The table lists the bulk modulus and Young's modulus of 12 crystals of three elements. The values were calculated with SevenNet-0+D3(BJ) in SevenNet 0.13.0.

| crystal | structure | bulk modulus (GPa) | Young's modulus (GPa) |
|---|---|---|---|
| GeSnO4 | Pmmm | 200.38 | 245.4 |
| HfGeO4 | Pc | 193.54 | 217.0 |
| Sc4Zr3O12 | R-3 | 170.86 | 203.4 |
| HfZn2O4 | spinel | 164.59 | 116.8 |
| TiPdGe | half-Heusler | 140.97 | 30.0 |
| Zn2PbO4 | spinel | 138.08 | 82.5 |
| GaCuO2 | Pna2_1 | 100.84 | 70.1 |
| Al2InP3 | Imm2 | 85.79 | 84.3 |
| ZrHfS4 | I-4m2 | 53.88 | 78.9 |
| SrTl2O2 | R-3m | 36.74 | 32.3 |
| Ga5InTe6 | Cm | 24.54 | 26.4 |
| SnSiO4 | C222_1 | 13.61 | 34.1 |

Among these crystals, the bulk modulus is highest for GeSnO4 and lowest for SnSiO4. The values are 200.38 GPa and 13.61 GPa. Most crystals with a higher bulk modulus also show a higher Young's modulus. Compare TiPdGe and ZrHfS4. The bulk modulus is 140.97 GPa for TiPdGe and 53.88 GPa for ZrHfS4. The Young's modulus is 30.0 GPa for TiPdGe and 78.9 GPa for ZrHfS4. So TiPdGe has the higher bulk modulus but the lower Young's modulus.